### Crystals that contain molybdenum and their minimum optical phonon frequency, formation energy and maximum zone-centre phonon frequency without LO shift

We tabulate the minimum optical phonon frequency, formation energy and maximum zone-centre phonon frequency without LO shift for 7 crystals that contain molybdenum. Every entry was calculated. The method is PET-OMat-S, and the program is UPET 0.3.1.

| crystal | structure | min. optical phonon at Γ (cm⁻¹) | formation energy (eV/atom) | max. phonon at Γ, no LO shift (cm⁻¹) |
|---|---|---|---|---|
| CoMo2 | fluorite | 154 | 0.636 | 176.9 |
| TiCr2Mo | Heusler | 218 | −0.009 | 295.1 |
| Ti2Al6Mo | C222 | −80 | −0.185 | 344.4 |
| ZrHfMo2Si2 | Pmc2_1 | 107 | −0.709 | 392.0 |
| ZrMoS4 | Cmmm | 47 | −0.860 | 407.9 |
| Ir3Mo3SiGe2 | P-6 | 56 | −0.197 | 431.4 |
| HfTa2Mo3C6 | Pm | 33 | −0.346 | 672.9 |

Of all crystals here, CoMo2 has the highest formation energy. Its value is 0.636 eV/atom. The lowest formation energy is that of ZrMoS4, at −0.860 eV/atom. Crystals with a higher formation energy mostly have a lower maximum zone-centre phonon frequency without LO shift. This is a tendency, not a strict rule. An exception: Ir3Mo3SiGe2 has a formation energy of −0.197 eV/atom, above the −0.709 eV/atom of ZrHfMo2Si2. Its maximum zone-centre phonon frequency without LO shift, 431.4 cm⁻¹, is higher than the 392.0 cm⁻¹ of ZrHfMo2Si2.

In the phonon table, imaginary frequencies appear with a minus sign. Where one appears, the structure is not stable in this form.